The following table contains the density of states near the Fermi level and maximum atomic spin moment of 11 point defects in crystals that contain cobalt. These values were obtained by calculation with r2SCAN, run in the unnamed code.

| crystal | crystal structure | defect | DOS within 0.4 eV of the Fermi level (states/eV per atom) | max. spin moment of an atom (μB) |
|---|---|---|---|---|
| Co | fcc | middle pair of Pb dopants, cell of 27 atoms | 0.79 | 1.99 |
| CoSi2 | fluorite | Co-on-Si antisite, cell of 24 atoms | 0.35 | 1.63 |
| Co3Rh | Cu3Au type | Nb-doped, cell of 32 atoms | 0.84 | 2.08 |
| Co3CuN | Pm-3m | Cu vacancy, cell of 34 atoms | 0.49 | 1.69 |
| FeCo3 | P4/mmm | Ni-doped, cell of 32 atoms | 0.73 | 2.90 |
| CoRu6Mo3 | P3m1 | 16.7% Cr | 0.93 | 2.34 |
| TiCo | CsCl type | far pair of Fe dopants, cell of 32 atoms | 0.57 | 1.44 |
| Al2CoAg | P4/mmm | Zn-doped, cell of 32 atoms | 0.28 | 0.76 |
| Co2NiSi6 | P-3m1 | 25% Mn | 0.25 | 1.93 |
| CoSi | CsCl type | 3.12% Zn | 0.51 | 0.97 |
| MnGaCo2 | Heusler | Pb-doped, cell of 32 atoms | 0.79 | 3.18 |

The density of states near the Fermi level and the maximum atomic spin moment generally rose together: a higher density of states near the Fermi level mostly went with a larger maximum atomic spin moment. Compared with Co2NiSi6 with 25% Mn, CoSi with 3.12% Zn had a higher density of states near the Fermi level, 0.51 states/eV per atom against 0.25 states/eV per atom, and yet a smaller maximum atomic spin moment, 0.97 μB against 1.93 μB, contrary to the tendency. A further exception was Nb-doped Co3Rh: its density of states near the Fermi level of 0.84 states/eV per atom was higher than that of Ni-doped FeCo3 (0.73 states/eV per atom), yet its maximum atomic spin moment (2.08 μB) was smaller than the 2.90 μB found for Ni-doped FeCo3. Averaged over the 3 crystals that contain silicon, the density of states near the Fermi level was 0.37 states/eV per atom, and over the remaining ones 0.68 states/eV per atom.